# Calculated defect formation energy, maximum shift of a host atom, density of states near the Fermi level and outward shift of the neighbours of point defects in crystals that contain hafnium

Using VASP 6.6.1 and PBE, we calculated the defect formation energy, maximum shift of a host atom, density of states near the Fermi level and outward shift of the neighbours for 16 point defects in crystals that contain hafnium, and the table shows the results.

| crystal | crystal structure | defect | defect formation energy (eV) | max. shift of a host atom (Å) | DOS within 0.4 eV of the Fermi level (states/eV per atom) | mean outward shift of neighbours (Å) |
|---|---|---|---|---|---|---|
| Hf7TiC4N4 | Pmm2 | N-on-C antisite (next to 4 Hf and 2 Ti), cell of 32 atoms | -1.360 | 0.033 | 0.2 | 0.01 |
| Hf2Mo2C3 | R3m | Hf-on-Mo antisite (3-fold site), cell of 28 atoms | -0.834 | 0.094 | 0.5 | 0.06 |
| ZrHfCN | R3m | Zr-on-Hf antisite, cell of 28 atoms | 0.129 | 0.027 | 0.2 | 0.02 |
| ZrHfTiN3 | P3m1 | Ti-on-Hf antisite, cell of 24 atoms | 0.203 | 0.063 | 0.4 | -0.02 |
| CaMg4Hf | P-6m2 | Hf vacancy, cell of 35 atoms | 0.516 | 0.209 | 0.9 | 0.07 |
| HfOs | R-3m | Hf-on-Os antisite, +2% biaxial strain in the (111) plane, cell of 32 atoms | 1.038 | 0.071 | 0.4 | 0.07 |
| Mg14HfSn | Amm2 | Mg vacancy (site 7 of 7), cell of 31 atoms | 1.064 | 0.104 | 0.5 | -0.02 |
| ZrHf3Nb2N6 | P3m1 | Hf vacancy (site 1 of 3), cell of 35 atoms | 2.193 | 0.174 | 0.3 | 0.10 |
| HfTiN2 | Cmmm | Ti vacancy (site 1 of 2), cell of 23 atoms | 2.195 | 0.133 | 0.3 | 0.10 |
| Zr2HfTiN4 | R3m | Zr vacancy (site 1 of 2), cell of 31 atoms | 2.342 | 0.087 | 0.3 | 0.07 |
| Hf3TiN4 | I4/mmm | Hf vacancy (site 1 of 2), cell of 31 atoms | 2.372 | 0.124 | 0.3 | 0.06 |
| Hf2Ti2CN3 | R-3m | N vacancy (next to 6 Ti), cell of 31 atoms | 2.629 | 0.105 | 0.3 | 0.10 |
| Hf4TiN5 | R-3m | N vacancy (site 2 of 3), cell of 29 atoms | 3.242 | 0.051 | 0.4 | 0.03 |
| BaHfCCl | R3m | Cl vacancy, cell of 27 atoms | 3.818 | 0.039 | 0.4 | -0.04 |
| Hf2Ta3C5 | R-3m | Ta vacancy (site 2 of 2), cell of 29 atoms | 4.510 | 0.069 | 0.2 | 0.04 |
| HfTi4C2N3 | Cm | Ti vacancy (site 1 of 4), cell of 29 atoms | 4.747 | 0.123 | 0.3 | 0.10 |

No crystal in the table exceeds the maximum shift of a host atom of the Hf vacancy in CaMg4Hf, at 0.209 Å, and none falls below that of the Zr-on-Hf antisite in ZrHfCN, at 0.027 Å. The maximum shift of a host atom generally follows the outward shift of the neighbours. Crystals with a larger outward shift of the neighbours mostly show a larger maximum shift of a host atom, even if not all of them do. The trend does not hold for the Ta vacancy in Hf2Ta3C5 and the Mg vacancy in Mg14HfSn. With 0.04 Å against -0.02 Å, the Ta vacancy in Hf2Ta3C5 is the one whose outward shift of the neighbours is larger, but its maximum shift of a host atom is smaller (0.069 Å against 0.104 Å). Likewise, the N vacancy in Hf2Ti2CN3 has a larger outward shift of the neighbours than the Hf vacancy in CaMg4Hf (0.10 Å and 0.07 Å respectively), yet its maximum shift of a host atom is smaller: 0.105 Å, compared with 0.209 Å for the Hf vacancy in CaMg4Hf. These are neutral defects, and any atom added or removed is exchanged with its pure element.